### Elastic constant C11 and Young's modulus for a set of crystals of space group P4/mmm that contain phosphorus

For 18 crystals of space group P4/mmm that contain phosphorus, we calculated the elastic constant C11 and Young's modulus with MACE-MPA-0, using MACE. The results are collected in the table.

| crystal | C11 (GPa) | Young's modulus (GPa) |
|---|---|---|
| Ba3ZnP2O | 51.75 | 35 |
| SrCa2BiP | 62.02 | 21 |
| Ca2SnPBr3 | 69.12 | 40 |
| ZrZn4Sb2P2 | 99.27 | 67 |
| YPbPSe | 105.26 | 83 |
| GaAu5P | 106.67 | 21 |
| Y2PBr2Cl | 109.49 | 65 |
| Sc2PCl3 | 124.50 | 82 |
| GaInP2 | 138.08 | 108 |
| YScP2 | 178.54 | 158 |
| BaNbPO2 | 181.25 | 130 |
| GaPd5P | 209.66 | 153 |
| CaMgHf2P4 | 217.58 | 146 |
| Sr2InPO6 | 235.19 | 189 |
| Lu2PN | 243.30 | 221 |
| GaNi5P | 243.42 | 190 |
| ZrTaPC | 274.57 | 247 |
| Zr2PC | 290.66 | 259 |

As a tendency, a crystal with a higher elastic constant C11 also has a higher Young's modulus. Not every pair fits. Take GaAu5P (elastic constant C11 106.67 GPa, Young's modulus 21 GPa) and Ca2SnPBr3 (elastic constant C11 69.12 GPa, Young's modulus 40 GPa): GaAu5P has the higher elastic constant C11, yet its Young's modulus is lower. The 3 crystals that contain zirconium have a mean Young's modulus of 191 GPa, the others one of 109 GPa.